# Crystals that contain oxygen: band gaps

Values of band gaps for 11 crystals that contain oxygen follow. They were calculated with r2SCAN in VASP. Structures were relaxed beforehand with PBE. The formula alone gives the mean atomic mass. It is not a calculated result.

| crystal | structure | mean atomic mass (u) | band gap (eV) |
|---|---|---|---|
| K2MgZrO4 | F-43m | 32.22 | 2.55 |
| Cr2NiO4 | spinel | 32.38 | 0.00 |
| CaZrO3 | Pnma | 35.86 | 4.52 |
| BaTiO3 | Amm2 | 46.64 | 2.73 |
| FeRuSb2O6 | Pmm2 | 49.64 | 0.00 |
| Cs2ScTa2O8 | P4/mmm | 61.59 | 0.00 |
| BaZr2TiPb2O9 | P3m1 | 61.74 | 3.02 |
| HfTa2NbO8 | Imm2 | 63.44 | 0.00 |
| CeHfO4 | P4/mmm | 63.77 | 2.09 |
| Ba2Hf3PbO9 | P4/mmm | 77.42 | 3.79 |
| HfPbO3 | cubic perovskite | 86.74 | 2.81 |

Here the band gap says little about the mean atomic mass. Averaged over the 3 crystals that contain zirconium, the band gap is 3.36 eV. Over the others it is 1.43 eV.